### Maximum gap near the Fermi level, defect formation energy and maximum atomic spin moment of point defects in crystals that contain germanium

The following table covers 16 point defects in crystals that contain germanium and gives their maximum gap near the Fermi level, defect formation energy and maximum atomic spin moment as calculated with PBE in VASP.

| crystal | crystal structure | defect | max. gap near the Fermi level (eV) | defect formation energy (eV) | max. spin moment of an atom (μB) |
|---|---|---|---|---|---|
| Si3Ge3N8 | Cc | Si vacancy (site 1 of 3), cell of 27 atoms | 2.3 | 11.213 | 0.65 |
| Hf5GeN8 | I-4 | Hf vacancy (site 1 of 2), cell of 27 atoms | 1.5 | 11.067 | 0.47 |
| GeSn3O8 | Pmm2 | Sn vacancy (site 1 of 6), cell of 23 atoms | 0.6 | 10.950 | 0.58 |
| Li2GeTeO6 | R3 | Ge vacancy, cell of 39 atoms | 1.6 | 10.521 | 0.45 |
| HfGeO4 | I4_1/a | Ge vacancy, cell of 23 atoms | 3.4 | 10.451 | 0.59 |
| Ge2SiN4 | R3m | Si vacancy (6-fold site), cell of 27 atoms | 1.0 | 9.287 | 0.41 |
| Mg2SiGeO6 | R3 | Mg-on-Si antisite, cell of 40 atoms | 4.3 | 5.451 | 0.17 |
| Zn2GeSnN4 | Pc | Zn vacancy (site 2 of 2), cell of 31 atoms | 0.7 | 4.802 | 0.28 |
| Si5GeN8 | I-4 | N interstitial, cell of 29 atoms | 1.2 | 4.402 | 0.28 |
| Ti2VGeO8 | Cmm2 | Ge-on-Ti antisite (site 1 of 2), cell of 24 atoms | 0.6 | 4.275 | 0.93 |
| Si2GeN4 | P1 | N vacancy (site 8 of 16), cell of 27 atoms | 1.7 | 4.152 | 0.15 |
| GeS2 | – | Ge vacancy, sheet, cell of 35 atoms | 0.6 | 3.845 | 0.37 |
| La3CuGeSe7 | P6_3 | Cu-on-Se antisite (site 1 of 3), cell of 24 atoms | 0.8 | 2.974 | 0.09 |
| Ge2N2O | Cmc2_1 | N vacancy, cell of 29 atoms | 1.2 | 2.645 | 0.17 |
| GeC7 | P-43m | H interstitial, cell of 65 atoms | 1.0 | 2.200 | 0.35 |
| GeSb2Te2Se2 | – | Ge-on-Sb antisite (next to 6 Te), sheet, cell of 28 atoms | 0.6 | -0.028 | 0.12 |

A larger maximum atomic spin moment usually goes with a higher defect formation energy in this set. The Ge-on-Ti antisite in Ti2VGeO8 and the Ge vacancy in Li2GeTeO6 go the other way. The Ge-on-Ti antisite in Ti2VGeO8 has the larger maximum atomic spin moment, 0.93 μB against 0.45 μB, and still its defect formation energy is lower, 4.275 eV against 10.521 eV. At 0.93 μB, the maximum atomic spin moment of the Ge-on-Ti antisite in Ti2VGeO8 is the largest in the set. The Cu-on-Se antisite in La3CuGeSe7 has the smallest, 0.09 μB.